Computed transverse speed of sound and Young's modulus across crystals that contain lead

For 11 crystals that contain lead, the transverse speed of sound and Young's modulus were calculated with MACE-MPA-0 using MACE, and the table gives the results. Some of these crystals exist only on paper, and calculations of this kind do not show which can be made.

```
crystal,structure,transverse speed of sound (km/s),Young's modulus (GPa)
CdSnPb2Se4,R3m,1.529,45.0
Zn2Pb3SeS4,R3m,1.728,48.0
SnPb2TeS2,C2/c,1.658,48.9
Pb2TeS,P4/mmm,1.671,53.7
CaPbO2,Pmma,1.880,61.4
Ge2SnPbSe4,P4/mmm,1.974,63.4
GeSnPb3C3,Pmm2,2.017,90.7
Si2GeSnPbC3,Pm,2.568,109.6
Ba4Zr2SnPbO12,I4/mmm,3.314,186.0
SnPbO3,cubic perovskite,2.931,195.3
Si2SnPbO8,Pm,3.867,252.0
```

Crystals with a higher Young's modulus mostly have a higher transverse speed of sound as well. SnPb2TeS2 and Zn2Pb3SeS4 run against this tendency: SnPb2TeS2 has the higher Young's modulus (48.9 GPa against 48.0 GPa), yet its transverse speed of sound is lower, 1.658 km/s against 1.728 km/s. At 252.0 GPa, the Young's modulus of Si2SnPbO8 is the highest in the set, and at 45.0 GPa, that of CdSnPb2Se4 is the lowest.